**Computed surface energy and density of states near the Fermi level for a set of films with (110) faces**

Listed below are 9 films with (110) faces with their surface energy and density of states near the Fermi level. All values were computed with PBE using Quantum ESPRESSO.

| crystal | crystal structure | film | surface energy (J/m²) | DOS within 0.2 eV of the Fermi level (states/eV per atom) |
|---|---|---|---|---|
| TiMo4(110) | I4/m | 10.0 Å | 3.118 | 0.98 |
| Fe3Co(110) | Fm-3m | 8.0 Å | 2.399 | 0.75 |
| Al2CoRu(110) | Heusler | 4.2 Å | 2.338 | 1.61 |
| WSi2(110) | I4/mmm | 11.4 Å | 2.274 | 0.50 |
| AlCo(110) | CsCl type | 12.1 Å | 2.139 | 0.54 |
| Mo6C5(110) | C2/m | 8.9 Å | 1.804 | 0.48 |
| Hf3TiC2N2(110) | P4mm | 11.4 Å | 1.427 | 0.23 |
| ZrTi2N3(110) | I4/mmm | 8.8 Å | 1.223 | 0.52 |
| LaC2(110) | I4/mmm | 16.8 Å | 0.551 | 0.35 |

Crystals with a higher density of states near the Fermi level tend to have a higher surface energy as well. Compare ZrTi2N3(110) and Mo6C5(110). The density of states near the Fermi level is higher for ZrTi2N3(110) (0.52 states/eV per atom) than for Mo6C5(110) (0.48 states/eV per atom), while the surface energy is lower for ZrTi2N3(110) (1.223 J/m²) than for Mo6C5(110) (1.804 J/m²). Al2CoRu(110) shows the highest density of states near the Fermi level of the set, 1.61 states/eV per atom, and Hf3TiC2N2(110) the lowest, 0.23 states/eV per atom.